## Table: electron affinity, maximum atomic spin moment and ionisation energy of films with (001) faces

Entries: 11 films with (001) faces. Columns: electron affinity, maximum atomic spin moment and ionisation energy, as calculated with PBEsol in the unnamed code.

```
crystal            crystal structure                     film  electron affinity (eV)  max. spin moment of an atom (μB)  ionisation energy (eV)
LiCu2F5(001)                    Cmcm                    4.9 Å                    7.19                             0.662                   7.431
CuWO4(001)                      P2/c                   10.0 Å                    7.08                             0.572                   7.092
NiWO4(001)                      P2/c                    9.8 Å                    5.93                             1.482                   6.290
Ba2CuP2Se2O6(001)                  –  13 Å, Se at the surface                    5.89                             0.423                   5.914
Ba2CuP2O8(001)                  C2/m                   19.8 Å                    4.60                             0.622                   5.005
BaFe2Se3(001)                   Pnma                    4.5 Å                    4.55                             3.056                   4.759
FeSbTe(001)                   P2_1/c                   17.6 Å                    4.54                             1.320                   4.666
HfVO4(001)                    P2_1/c                    5.1 Å                    4.20                             0.640                   4.519
GdNbO4(001)                   I4_1/a                    8.3 Å                    4.09                             6.872                   7.130
Ti3O5(001)                      Cmcm                    5.0 Å                    3.95                             0.000                   4.738
Na2LiNi3O6(001)                  P-1                    6.2 Å                    3.35                             0.682                   3.439
```

Of all entries, GdNbO4(001) has the largest maximum atomic spin moment at 6.872 μB, while Ti3O5(001) has the smallest at 0.000 μB. Knowing the electron affinity of a crystal here says little about its maximum atomic spin moment.